The table below lists the calculated density of states near the Fermi level, heat capacity at 300 K and Fermi velocity of 8 crystals that contain molybdenum, obtained with r2SCAN in VASP.

```
crystal  structure  DOS within 0.2 eV of the Fermi level (states/eV per atom)  isobaric heat capacity at 300 K (J/(K·mol of atoms))  mean Fermi velocity (×10⁵ m/s)
MoC        WC type                                                       0.20                                                    18                             5.8
TiMo          Cmmm                                                       1.12                                                    24                             4.6
V3Mo         Fm-3m                                                       1.40                                                    24                             4.3
VMo      CsCl type                                                       0.69                                                    23                             6.6
VMo           Cmmm                                                       0.88                                                    23                             5.2
MoP        WC type                                                       0.37                                                    21                             6.4
MoP      NiAs type                                                       0.41                                                    22                             6.1
WMo           Cmmm                                                       0.48                                                    24                             8.1
```

If the rows are compared pairwise, the one with the higher heat capacity at 300 K usually also has the higher density of states near the Fermi level. Compare WMo with VMo (Cmmm). With 24 J/(K·mol of atoms) against 23 J/(K·mol of atoms), WMo has the higher heat capacity at 300 K, and still its density of states near the Fermi level is lower: 0.48 states/eV per atom against 0.88 states/eV per atom.